For 17 crystals that contain strontium, the table gives the elastic constant C33 and volume per atom. These are calculated values, obtained with PET-MAD-S 1.6 in UPET.

| crystal | C33 (GPa) | volume per atom (Å³) |
|---|---|---|
| Sr2Ag2PbAs (P-6m2) | 51.5 | 27.612 |
| BaSrMg4Sb4 (P-3m1) | 68.9 | 31.369 |
| SrMg2N2 (P-3m1) | 185.6 | 14.413 |
| RbSrInP2 (P-4m2) | 31.5 | 37.376 |
| SrZnSi3 (I4mm) | 132.0 | 19.047 |
| SrHfCu2Sb4 (P4mm) | 70.8 | 23.021 |
| Sr4CdHgGe2 (R-3m) | 69.0 | 30.094 |
| SrZrAs2 (R-3m) | 124.4 | 24.993 |
| Na2SrPbS4 (I-42m) | 48.3 | 26.135 |
| BaSr4Al9 (R-3m) | 85.8 | 25.684 |
| Sr2TlAsI2 (P-6m2) | 49.0 | 37.929 |
| SrLi4Se2Cl2 (P4/mmm) | 46.4 | 24.023 |
| SrCaCu2P2 (P-3m1) | 102.1 | 19.465 |
| SrCuAgSi (R3m) | 75.0 | 21.433 |
| NaSr2CBr (P4mm) | 34.4 | 29.603 |
| SrLiN (P4_2/mmc) | 107.1 | 18.031 |
| SrRuN2 (P4/nmm) | 203.8 | 14.503 |

As a rough rule in this set, the larger the volume per atom, the lower the elastic constant C33, with some pairs breaking the pattern. A case that breaks the pattern is Sr4CdHgGe2. Its volume per atom of 30.094 Å³ is larger than the 24.023 Å³ of SrLi4Se2Cl2, and yet its elastic constant C33, at 69.0 GPa, is higher than the 46.4 GPa of SrLi4Se2Cl2. There is also an exception in BaSrMg4Sb4 relative to Na2SrPbS4. Its volume per atom of 31.369 Å³ is larger than the 26.135 Å³ of Na2SrPbS4, but its elastic constant C33 of 68.9 GPa is higher than Na2SrPbS4's 48.3 GPa.